The table lists the mean nearest-neighbour distance and density of 14 crystals of three elements, calculated with SevenNet-l3i5 in SevenNet 0.13.0. The mean atomic mass in the table was obtained directly from the formula and not from the calculations.

| crystal | structure | mean nearest-neighbour distance (Å) | density (g/cm³) | mean atomic mass (u) |
|---|---|---|---|---|
| CsNaAu2 | P4/mmm | 3.20 | 7.287 | 137 |
| SrMg2Bi2 | P-3m1 | 3.08 | 5.591 | 111 |
| Hf2CN | Cm | 2.27 | 13.103 | 96 |
| NbCo4W | P-6m2 | 2.47 | 11.433 | 85 |
| BaPtSi3 | I4mm | 2.66 | 6.901 | 83 |
| Ta2Nb3P5 | C2/m | 2.50 | 8.097 | 80 |
| Co2PdGe | Heusler | 2.55 | 9.660 | 74 |
| Fe2Ni9Pt | Cmmm | 2.47 | 10.232 | 70 |
| Ca3SbP | Pmm2 | 2.92 | 2.604 | 55 |
| Zr6B5C | C2/m | 2.41 | 5.870 | 51 |
| Sr2MgN2 | I4/mmm | 2.25 | 3.693 | 46 |
| CoNi4Si10 | I4/m | 2.33 | 4.823 | 38 |
| LiCuCl2 | P4/mmm | 2.52 | 3.498 | 35 |
| ZnN2O6 | Pa-3 | 1.36 | 2.836 | 21 |

The highest density in the table was found for Hf2CN, at 13.103 g/cm³, and the lowest for Ca3SbP, at 2.604 g/cm³. A higher density was, as a rule, accompanied by a higher mean atomic mass.

One deviation concerned Fe2Ni9Pt and SrMg2Bi2. Although Fe2Ni9Pt had the higher density, with 10.232 g/cm³ against 5.591 g/cm³, its mean atomic mass (70 u) was lower than that of SrMg2Bi2 (111 u). Despite heavier atoms, SrMg2Bi2 was less dense than Fe2Ni9Pt. This was explained by the larger volume per atom of SrMg2Bi2, 32.9 Å³ compared with 11.3 Å³, as density is mean atomic mass over volume per atom.